**Calculated density of states near the Fermi level and defect formation energy of point defects in crystals that contain titanium**

Table 1 lists the density of states near the Fermi level and defect formation energy of 15 point defects in crystals that contain titanium, calculated at the r2SCAN level with VASP.

```
crystal	crystal structure	defect	DOS within 0.4 eV of the Fermi level (states/eV per atom)	defect formation energy (eV)
Hf3Ti3C2N4	Cm	C vacancy (next to 4 Hf and 2 Ti), cell of 35 atoms	0.326	2.06
TiZn3AgP4	P-43m	Ti-on-P antisite, cell of 36 atoms	0.153	-2.78
TiRu	CsCl type	Ti-on-Ru antisite, cell of 32 atoms	0.442	3.92
Zr2HfTi2N5	C2/m	Ti vacancy, cell of 29 atoms	0.253	2.18
Ti4As3	I-43d	As interstitial, cell of 29 atoms	0.699	4.74
TiPt	Pmma	Pt-on-Ti antisite, cell of 32 atoms	0.816	2.30
TiPd5Si	P4/mmm	Pd interstitial, cell of 29 atoms	0.327	1.42
ZrHfTiN3	Imm2	Hf vacancy, cell of 29 atoms	0.261	2.31
TiMoN2	P3m1	Mo vacancy (site 2 of 2), cell of 31 atoms	0.493	0.92
Ti7TaC4	R3m	C vacancy (next to 6 Ti), cell of 23 atoms	0.684	3.18
TiAl4Cu	Cmmm	Ti-on-Al antisite (site 5 of 5), cell of 24 atoms	0.462	0.76
Ti3TaSi3Ge	Pmm2	Ta-on-Ge antisite, cell of 32 atoms	0.597	0.74
Ti5Si3	P6_3/mcm	Ti interstitial, cell of 33 atoms	0.698	4.17
TiW	CsCl type	W-on-Ti antisite, cell of 32 atoms	1.351	-1.00
TiNbSi4	Amm2	Nb-on-Ti antisite, cell of 30 atoms	0.384	0.54
```

No clear relation between defect formation energy and density of states near the Fermi level is apparent in this table. The defect formation energy hardly distinguishes the Pt-on-Ti antisite in TiPt (2.30 eV) from the Hf vacancy in ZrHfTiN3 (2.31 eV), but the density of states near the Fermi level does, at 0.816 states/eV per atom and 0.261 states/eV per atom. A mean density of states near the Fermi level of 0.280 states/eV per atom is found for the 3 crystals that contain hafnium, and one of 0.592 states/eV per atom for all others. The W-on-Ti antisite in TiW shows the highest density of states near the Fermi level in the set, 1.351 states/eV per atom, and the Ti-on-P antisite in TiZn3AgP4 the lowest, 0.153 states/eV per atom. Only neutral defects are treated, and their energies correspond to atoms exchanged with the pure elements.